Formation energy and volume per atom of crystals of space group Pmm2

The following table gives calculated formation energy and volume per atom for 9 crystals of space group Pmm2. The calculations used MACE-MPA-0 and were carried out with MACE.

| crystal | formation energy (eV/atom) | volume per atom (Å³) |
|---|---|---|
| FeCo2Ni4Cu | 0.00 | 11.2 |
| TiAl3 | -0.24 | 16.1 |
| CoNiPt2 | -0.06 | 13.6 |
| ZrSnPb2O6 | -2.05 | 14.7 |
| NiPdSi2 | -0.42 | 12.9 |
| Hf3TiO8 | -3.51 | 11.1 |
| Ga4BiSb3 | -0.12 | 30.5 |
| Sr2TiSnO6 | -2.81 | 13.1 |
| TaReMo2P4 | -0.60 | 14.2 |

Of the crystals listed, Ga4BiSb3 has the largest volume per atom (30.5 Å³) and Hf3TiO8 the smallest (11.1 Å³). These data do not suggest a clear dependence of the volume per atom on the formation energy.

Users should be aware that some crystals in this set exist only on paper, and that calculations of this kind do not show whether every crystal can be made.